For 9 platinum-doped crystals that contain oxygen we compute the change in volume per atom and substitution energy with r2SCAN in VASP 6.6.1. The table gives the values.

| crystal | crystal structure | defect | change in volume (%) | substitution energy (eV) |
|---|---|---|---|---|
| Ba6Ni5O15 | R32 | Pt-doped, cell of 26 atoms | 2.624 | 0.736 |
| Cu2O | Pn-3m | Pt-doped, cell of 24 atoms | 1.194 | 0.885 |
| ZnO | zinc blende | Pt-doped, cell of 32 atoms | 1.745 | 5.664 |
| SrTiO3 | cubic perovskite | Pt-doped, cell of 40 atoms | 0.389 | 8.672 |
| PbTiO3 | P4mm | Pt-doped, cell of 30 atoms | 1.399 | 8.884 |
| TiO2 | I4_1/amd | Pt-doped, cell of 30 atoms | 0.882 | 9.319 |
| LiNbO3 | R3c | Pt-doped, cell of 40 atoms | −0.878 | 9.806 |
| WO3 | P4/nmm | Pt-doped, cell of 32 atoms | −0.563 | 9.928 |
| ZrO2 | P2_1/c | Pt-doped, cell of 24 atoms | −0.282 | 10.483 |

Sorting by change in volume per atom, we find that the substitution energy mostly falls as the change in volume per atom rises. A case that does not fit is the comparison of Pt-doped ZrO2 (change in volume per atom −0.282 %, substitution energy 10.483 eV) with Pt-doped LiNbO3 (change in volume per atom −0.878 %, substitution energy 9.806 eV), where the larger change in volume per atom is accompanied by a higher substitution energy. The change in volume per atom spans from −0.878 % for Pt-doped LiNbO3 to 2.624 % for Pt-doped Ba6Ni5O15.

All defects carry no charge. Their energies assume that atoms are exchanged with the pure elements.